Results for crystals of space group R3m that contain oxygen: net spin moments per atom

This entry gives the calculated net spin moments per atom for 6 crystals of space group R3m that contain oxygen, obtained with PBEsol in GPAW 26.7.0. The formula gives the mean atomic mass directly. It is not an outcome of the calculations.

| crystal | net moment per atom (μB) | mean atomic mass (u) |
|---|---|---|
| MnSbO3 | 0.800 | 45 |
| LaFeAs2O6 | 0.500 | 44 |
| Ba3Mn2RhO9 | 0.063 | 51 |
| Cr3Fe2O8 | 0.370 | 30 |
| MgCo4O8 | 0.462 | 30 |
| FeSbO3 | 0.676 | 45 |

Knowing the mean atomic mass of a crystal here says little about its net spin moment per atom.